For 9 films with (100) faces, the mean nearest-neighbour distance and ionisation energy were calculated with PBE in SIESTA. The results are given below.

| crystal | crystal structure | film | mean nearest-neighbour distance (Å) | ionisation energy (eV) |
|---|---|---|---|---|
| PdPtS2(100) | – | 9 Å, S at the surface | 2.308 | 5.376 |
| InTe(100) | I4/mcm | 8.6 Å | 3.019 | 5.021 |
| ScAlO3(100) | C2/m | 12.5 Å | 1.847 | 6.401 |
| Al2GaAs3(100) | I-4m2 | 8.0 Å | 2.478 | 5.112 |
| Zn4CdTe5(100) | I-4m2 | 6.6 Å | 2.685 | 5.134 |
| Na5Br4Cl(100) | I4/mmm | 6.3 Å | 2.914 | 5.314 |
| LaNbSi2O8(100) | I-4m2 | 10.3 Å | 1.748 | 6.855 |
| ZrO2(100) | P4_2/nmc | 12.7 Å | 2.070 | 5.354 |
| ZrTiO4(100) | Pmma | 7.8 Å | 1.937 | 6.506 |

Ranked by mean nearest-neighbour distance, the crystals largely fall in the reverse order in ionisation energy, but the match is not exact. Compare Na5Br4Cl(100) and Al2GaAs3(100): the mean nearest-neighbour distance is 2.914 Å for Na5Br4Cl(100) and 2.478 Å for Al2GaAs3(100), so Na5Br4Cl(100) has the larger mean nearest-neighbour distance. Its ionisation energy is nevertheless higher, at 5.314 eV against 5.112 eV. Of the crystals in the table, InTe(100) has the largest mean nearest-neighbour distance, at 3.019 Å, and LaNbSi2O8(100) has the smallest mean nearest-neighbour distance, at 1.748 Å.